Table of formation energy, volume per atom and lattice parameter c for crystals of space group P31m that contain arsenic

We now look at 12 crystals of space group P31m that contain arsenic. Their formation energy, volume per atom and lattice parameter c, as given below, come from PET-OMat-S calculations carried out in UPET.

| crystal | formation energy (eV/atom) | volume per atom (Å³) | c (Å) |
|---|---|---|---|
| Ca6As3BrCl2 | -1.6577 | 31.085 | 7.4322 |
| Al6AsN5 | -1.1312 | 12.176 | 5.2266 |
| Li3Sc2AlAs3I3 | -0.9244 | 24.997 | 7.2053 |
| Al5GaAs2N4 | -0.6856 | 14.368 | 5.5834 |
| Al6As5P | -0.5012 | 23.061 | 6.5879 |
| Al5InAs6 | -0.4330 | 24.418 | 6.7179 |
| AlGa5As6 | -0.3519 | 23.762 | 6.6757 |
| Ga6AsN5 | -0.3395 | 13.332 | 5.4591 |
| Al3In3SbAs3P2 | -0.3078 | 26.364 | 6.8993 |
| Al3GaB2As6 | -0.1598 | 20.142 | 6.3689 |
| B6As2PN3 | 0.0152 | 9.508 | 4.9962 |
| In6AsN5 | 0.0617 | 17.841 | 6.0041 |

Crystals with a larger volume per atom mostly have a larger lattice parameter c as well, although this is a tendency rather than a strict rule. Compare Al3In3SbAs3P2 with Li3Sc2AlAs3I3. Although the volume per atom of Al3In3SbAs3P2 (26.364 Å³) is larger than that of Li3Sc2AlAs3I3 (24.997 Å³), the lattice parameter c of Al3In3SbAs3P2 (6.8993 Å) is smaller than that of Li3Sc2AlAs3I3 (7.2053 Å). For the lattice parameter c, the two extremes are Ca6As3BrCl2, at 7.4322 Å, and B6As2PN3, at 4.9962 Å.